## Point defects in crystals that contain nitrogen compared by change in volume per atom and distance to the site's neighbours

The table lists the change in volume per atom and distance to the site's neighbours of 9 point defects in crystals that contain nitrogen. All values were calculated with PBEsol in GPAW.

```
crystal   crystal structure                                          defect  change in volume (%)  mean distance to neighbours (Å)
Ge3N4                 I-43d                                        16.7% Bi                  9.19                           2.1305
NbMoCN                 P3m1                                          25% Sb                  5.12                           2.2879
Zr2HfCN2               P3m1                                           25% P                  3.50                           2.4383
MoN                  P6_3mc                       S-doped, cell of 32 atoms                  2.76                           2.3482
TaNb5N6                Pmm2                       F-doped, cell of 24 atoms                  1.23                           2.2878
B2PN                   P3m1                                        11.1% Ge                  0.52                           1.9675
AlBN2                 P-4m2  12.5% O, −1% biaxial strain in the (001) plane                  0.51                           1.9115
Ta3W3N4                P4mm                                           25% O                  0.49                           2.2136
Y3Sc4N7                C2/m                                         7.14% O                 −0.49                           2.3533
```

The largest change in volume per atom here is 9.19 %, for Ge3N4 with 16.7% Bi. The smallest is −0.49 %, for Y3Sc4N7 with 7.14% O. The distance to the site's neighbours and the change in volume per atom show no clear relation in this table. The distance to the site's neighbours hardly separates NbMoCN with 25% Sb (2.2879 Å) from F-doped TaNb5N6 (2.2878 Å). The change in volume per atom does, with 5.12 % against 1.23 %.